Table of band gaps for crystals that contain oxygen

In this experiment 12 crystals that contain oxygen were calculated with PBE in Quantum ESPRESSO 7.5, and their band gaps are set out below. The structures used here come from an earlier relaxation carried out with PBEsol. The mean atomic mass is fixed by the composition and is not an outcome of the calculations.

<table>
<tr><th>crystal</th><th>structure</th><th>band gap (eV)</th><th>mean atomic mass (u)</th></tr>
<tr><td>ZrSiO4</td><td>F-43m</td><td>4.9</td><td>30.55</td></tr>
<tr><td>Y2O3</td><td>R-3c</td><td>4.6</td><td>45.16</td></tr>
<tr><td>SiGeO4</td><td>F-43m</td><td>4.3</td><td>27.45</td></tr>
<tr><td>ScGaSi2O7</td><td>C2</td><td>4.3</td><td>25.71</td></tr>
<tr><td>Li2TaNbO6</td><td>Amm2</td><td>3.4</td><td>38.37</td></tr>
<tr><td>HfSi2GeO8</td><td>Cmm2</td><td>2.7</td><td>36.27</td></tr>
<tr><td>Ba4Zr3TiO12</td><td>Im-3m</td><td>2.7</td><td>53.14</td></tr>
<tr><td>Sr2HfTiO6</td><td>Pmm2</td><td>2.4</td><td>49.76</td></tr>
<tr><td>Sr2HfTiO6</td><td>P4/mmm</td><td>1.9</td><td>49.76</td></tr>
<tr><td>ScAlBi2O6</td><td>C2/m</td><td>1.6</td><td>58.59</td></tr>
<tr><td>AlFeSb2O6</td><td>C2/m</td><td>0.0</td><td>42.23</td></tr>
<tr><td>Ba2TaSnO6</td><td>P4/mmm</td><td>0.0</td><td>67.03</td></tr>
</table>

Sorting the table by band gap shows the mean atomic mass decreasing for the most part. Ba4Zr3TiO12 and AlFeSb2O6 do not fit the pattern. With 2.7 eV, Ba4Zr3TiO12 has a larger band gap than AlFeSb2O6 with 0.0 eV, yet the mean atomic mass of Ba4Zr3TiO12 (53.14 u) is higher than that of AlFeSb2O6 (42.23 u). Dividing the table by whether the crystals contain silicon gives a mean band gap of 4.0 eV for the 4 that do and 2.1 eV for those that do not.